**Calculated ionisation energy, minimum direct gap and electron affinity of single layers**

Below are 9 single layers. Their ionisation energy, minimum direct gap and electron affinity come from PBE0@PBE calculations run in GPAW. Structural relaxation was done first, with rVV10, and the calculations here were run on the resulting structures.

| crystal | ionisation energy (eV) | minimum direct gap (eV) | electron affinity (eV) |
|---|---|---|---|
| Bi4Se3S3 | 6.138 | 2.404 | 3.85 |
| WTe2 | 5.216 | 2.193 | 3.02 |
| GeS | 5.757 | 3.288 | 2.68 |
| WMoTe4 | 5.272 | 2.159 | 3.11 |
| MoTe2 | 5.358 | 2.209 | 3.15 |
| Ge2BrN | 6.136 | 2.401 | 3.90 |
| Ge3SnI8 | 6.513 | 3.822 | 3.22 |
| InBiI2Br4 | 7.764 | 3.966 | 3.97 |
| SnS2 | 7.754 | 3.260 | 4.76 |

No crystal here has a minimum direct gap above that of InBiI2Br4, which is 3.966 eV, and none has one below that of WMoTe4, which is 2.159 eV. Crystals with a higher ionisation energy mostly have a larger minimum direct gap as well, though not in every case. One case against the tendency: Bi4Se3S3 has an ionisation energy of 6.138 eV and GeS one of 5.757 eV, but the minimum direct gap of Bi4Se3S3 (2.404 eV) is smaller than that of GeS (3.288 eV). Split by whether they contain tellurium, the crystals give mean minimum direct gaps of 2.187 eV (the 3 that do) and 3.190 eV (the rest).